Mean nearest-neighbour distance and density of crystals that contain silicon

The following table summarizes the mean nearest-neighbour distance and density of 8 crystals that contain silicon, as calculated with MACE 0.3.16 at the MACE-MPA-0 level. Unlike the other columns, the mean atomic mass is determined by the composition alone and was not calculated.

```json
[
  {"crystal": "NiPt6Si", "structure": "P4/mmm", "mean nearest-neighbour distance (Å)": 2.74, "density (g/cm³)": 17.791, "mean atomic mass (u)": 157.2},
  {"crystal": "TaWSi3Ge", "structure": "P4mm", "mean nearest-neighbour distance (Å)": 2.64, "density (g/cm³)": 10.004, "mean atomic mass (u)": 86.9},
  {"crystal": "ZrHfMoSi6", "structure": "P2", "mean nearest-neighbour distance (Å)": 2.59, "density (g/cm³)": 6.432, "mean atomic mass (u)": 59.4},
  {"crystal": "LaNiSi2", "structure": "Cmcm", "mean nearest-neighbour distance (Å)": 2.54, "density (g/cm³)": 5.815, "mean atomic mass (u)": 63.4},
  {"crystal": "PdPtIr2Si2Ge2", "structure": "Pm", "mean nearest-neighbour distance (Å)": 2.44, "density (g/cm³)": 11.896, "mean atomic mass (u)": 110.9},
  {"crystal": "HfNbSiGeO8", "structure": "Cm", "mean nearest-neighbour distance (Å)": 1.88, "density (g/cm³)": 5.822, "mean atomic mass (u)": 41.7},
  {"crystal": "Mg2SiO4", "structure": "Pbam", "mean nearest-neighbour distance (Å)": 1.88, "density (g/cm³)": 3.678, "mean atomic mass (u)": 20.1},
  {"crystal": "HfSi2GeO8", "structure": "P2", "mean nearest-neighbour distance (Å)": 1.83, "density (g/cm³)": 5.711, "mean atomic mass (u)": 36.3}
]
```

In most cases, the mean atomic mass is higher where the density is higher. A deviation is observed for ZrHfMoSi6 compared with LaNiSi2. Its density is higher (6.432 g/cm³ against 5.815 g/cm³), but its mean atomic mass (59.4 u) is lower than that of LaNiSi2 (63.4 u). Although the atoms of LaNiSi2 are heavier, LaNiSi2 is less dense than ZrHfMoSi6. This is explained by the larger volume per atom of LaNiSi2, 18.1 Å³ against 15.3 Å³, since the density is given by the mean atomic mass divided by the volume per atom. The density ranges from 3.678 g/cm³ for Mg2SiO4 to 17.791 g/cm³ for NiPt6Si.